I used CP2K 2026.2 with PBE to calculate the ionisation energy, electron affinity and minimum direct gap for 11 films that contain lanthanum. The table gives the values I obtained. All structures were taken from an earlier relaxation with PBEsol.

| crystal | crystal structure | film | ionisation energy (eV) | electron affinity (eV) | minimum direct gap (eV) |
|---|---|---|---|---|---|
| LaSbO4(010) | Pbcn | 6.5 Å | 5.2 | 2.6 | 2.620 |
| La2MgTiO6(010) | P2_1/c | 5.6 Å | 5.2 | 1.9 | 3.421 |
| LaH3(110) | Fm-3m | 9.7 Å | 2.3 | 2.0 | 0.363 |
| LaY3O6(010) | Cm | 7.3 Å | 4.0 | 1.3 | 2.761 |
| KLaC2O6(010) | C2/m | 7.6 Å | 6.6 | 3.1 | 3.548 |
| LaCl3(0001) | P6_3/m | 10.8 Å | 6.9 | 2.6 | 4.385 |
| LaTaSi2O8(100) | I-4m2 | 10.3 Å | 7.0 | 4.0 | 3.103 |
| LaYO3(11-20) | P3m1 | 3.8 Å | 4.3 | 1.4 | 3.163 |
| La2BiSb(11-20) | R-3m | 4.6 Å | 3.9 | 3.2 | 0.688 |
| LaAgSO(100) | P4/nmm | 8.1 Å | 4.0 | 2.7 | 1.292 |
| La3YO6(11-20) | P3m1 | 7.7 Å | 4.0 | 1.2 | 2.867 |

Of all the crystals in the table, LaCl3(0001) has the largest minimum direct gap (4.385 eV) and LaH3(110) the smallest (0.363 eV). As far as I can see, the ionisation energy tends to be higher where the minimum direct gap is larger, with some exceptions. I noticed at least one case that does not fit. With 3.421 eV, the minimum direct gap of La2MgTiO6(010) is larger than the 3.103 eV of LaTaSi2O8(100), but the ionisation energy of La2MgTiO6(010) is lower, at 5.2 eV against 7.0 eV. LaTaSi2O8(100) and LaYO3(11-20) have nearly the same minimum direct gap (3.103 eV and 3.163 eV), but their ionisation energies are clearly different, at 7.0 eV and 4.3 eV.